### Crystals of space group P-6m2 compared by density of states near the Fermi level and Fermi velocity

The values of density of states near the Fermi level and Fermi velocity in this table are calculated, not measured. They come from PW91 runs in SIESTA for 7 crystals of space group P-6m2. PBE was used for the preceding structure relaxation. The mean atomic mass needs no calculation. The formula fixes it.

```
crystal  DOS within 0.2 eV of the Fermi level (states/eV per atom)  mean Fermi velocity (×10⁵ m/s)  mean atomic mass (u)
ZrNbC2                                                       0.712                            2.94                    52
WMoN2                                                        0.548                            6.13                    77
VMoN2                                                        0.479                            4.20                    44
TaMoN2                                                       0.465                            4.68                    76
HfNbC2                                                       0.695                            3.00                    74
NbMoN2                                                       0.456                            4.78                    54
NbCrC2                                                       0.582                            2.99                    42
```

Where the Fermi velocity is higher, the density of states near the Fermi level is mostly lower. Compare WMoN2 with TaMoN2. The Fermi velocity of WMoN2 is higher, at 6.13 ×10⁵ m/s versus 4.68 ×10⁵ m/s. Its density of states near the Fermi level, at 0.548 states/eV per atom versus 0.465 states/eV per atom, is higher all the same. The mean density of states near the Fermi level is 0.487 states/eV per atom for the 4 crystals that contain molybdenum. It is 0.663 states/eV per atom for the remaining ones. The density of states near the Fermi level ranges from 0.456 states/eV per atom for NbMoN2 to 0.712 states/eV per atom for ZrNbC2. Along VMoN2 0.479 states/eV per atom, NbMoN2 0.456 states/eV per atom, TaMoN2 0.465 states/eV per atom, only one element changes, each time to the next one down its group. The density of states near the Fermi level goes up at some steps and down at others.